For 10 crystals of space group Amm2 we list here the density and maximum atomic spin moment, which were obtained from calculations with PBEsol, carried out in VASP 6.6.1.

```
crystal       density (g/cm³)  max. spin moment of an atom (μB)
Zr2HfVS8                4.105                               1.2
TaMnFe                 12.944                               0.6
Li4Fe4As3P              5.086                               0.5
TiTaN2                 10.529                               0.2
Co3NiSi3Ge              7.155                               0.4
Zr2HfVO8                7.067                               1.0
Fe3Ni5                  8.971                               2.5
SrCaRu2O6               6.199                               0.0
Mn2Fe2Ni11Pd            9.161                               3.3
Zr2HfVSe8               5.770                               1.1
```

No clear connection between the maximum atomic spin moment and the density can be made out in this table.